The density and volume per atom of crystals of space group Cm from calculation

I ran PBEsol calculations in VASP 6.6.1 for 15 crystals of space group Cm, and the table gives their density and volume per atom. The mean atomic mass in the table is not a result of the calculations. It follows from the formula of each crystal.

```
crystal      density (g/cm³)  volume per atom (Å³)  mean atomic mass (u)
HfTiCN                  9.74                  10.8                    63
YSc2Ga3N6               5.87                  11.1                    39
Ga3AlN4                 5.45                  11.1                    37
MgZn4O5                 5.13                  11.8                    37
TaNb2Al7Co2             6.32                  14.7                    56
HfTaSi3Ge               9.13                  15.6                    86
TaNbMo2As8              8.59                  17.2                    89
Zn3HgS4                 5.27                  20.7                    66
In7As2P3N2              5.61                  22.7                    77
AlIn2BSbAs3             5.25                  24.3                    77
MgHg3Se2S2              6.65                  26.5                   106
Zn2Sn2Te3Se             6.51                  26.5                   104
In4SbAsP2               5.27                  28.3                    90
Cd3TeSe2                5.71                  30.2                   104
Cs4N3Cl3                3.15                  35.8                    68
```

The volume per atom is largest for Cs4N3Cl3 (35.8 Å³) and smallest for HfTiCN (10.8 Å³). The mean atomic mass and the volume per atom tend to move together in this set: crystals with a higher mean atomic mass usually have a larger volume per atom. TaNbMo2As8 does not follow this: its mean atomic mass is higher than that of Cs4N3Cl3 (89 u against 68 u), yet its volume per atom is smaller (17.2 Å³ against 35.8 Å³). Although TaNbMo2As8 and In4SbAsP2 match closely in mean atomic mass (89 u against 90 u), their volume per atom is clearly different (17.2 Å³ against 28.3 Å³). The 3 crystals that contain selenium have a mean volume per atom of 27.7 Å³, the others a mean of 18.7 Å³.